Calculated Young's modulus and minimum optical phonon frequency of crystals of space group R3m

This table collects Young's modulus and minimum optical phonon frequency for 11 crystals of space group R3m, each calculated with PBEsol in VASP.

| crystal | Young's modulus (GPa) | min. optical phonon at Γ (cm⁻¹) |
|---|---|---|
| Cd5TeS4 | 37.8 | 21.6 |
| Mg4HgS5 | 47.3 | 28.1 |
| MgCd3Se3S | 42.8 | 28.6 |
| ZnCdTe2 | 47.2 | 33.5 |
| Al5Sb3P2 | 84.7 | 39.6 |
| MgZnTeSe | 48.7 | 47.0 |
| MgCd3SeS3 | 46.0 | 49.2 |
| Zn3CdSiSnO8 | 81.7 | 50.7 |
| ZnAlAsSe | 87.9 | 61.8 |
| AlGa3P3N | 139.3 | 106.6 |
| NiS | 179.2 | 158.6 |

Crystals with a higher Young's modulus mostly have a higher minimum optical phonon frequency as well. The trend does not hold for Mg4HgS5 and MgCd3SeS3. Although the Young's modulus of Mg4HgS5 is higher (47.3 GPa versus 46.0 GPa), its minimum optical phonon frequency is lower (28.1 cm⁻¹ versus 49.2 cm⁻¹). The highest Young's modulus in the table belongs to NiS, at 179.2 GPa, and the lowest to Cd5TeS4, at 37.8 GPa.